Listed here are 7 crystals of space group Cmc2_1 with their lattice parameter c, volume per atom and band gap. The values were calculated with PBE+D3(BJ), using SIESTA. The column of mean atomic mass is fixed by the formula of each crystal and is not a computed result.

| crystal | c (Å) | volume per atom (Å³) | band gap (eV) | mean atomic mass (u) |
|---|---|---|---|---|
| Si2N2O | 4.843 | 11.73 | 5.4 | 20 |
| Na2S3 | 6.624 | 20.35 | 1.1 | 28 |
| GaB2P3 | 5.638 | 14.29 | 0.3 | 31 |
| MgZnCdO3 | 5.156 | 13.35 | 1.0 | 42 |
| MgZnCdS2O | 5.683 | 18.40 | 1.3 | 47 |
| MgZnCdS3 | 6.485 | 22.63 | 2.1 | 50 |
| Na2Se3 | 6.727 | 23.76 | 0.4 | 57 |

Of the crystals listed, Na2Se3 has the largest lattice parameter c, at 6.727 Å, and Si2N2O the smallest, at 4.843 Å. As a rule, though not without exceptions, the crystals whose volume per atom is larger also have the larger lattice parameter c.

Compared with Na2S3, MgZnCdS3 has the larger volume per atom (22.63 Å³ against 20.35 Å³) and yet the smaller lattice parameter c (6.485 Å against 6.624 Å). Averaged over the 3 crystals that contain oxygen, the lattice parameter c is 5.227 Å. The remaining crystals average 6.369 Å.

Calculations of this kind do not show whether all of these crystals can be made, and some exist only on paper.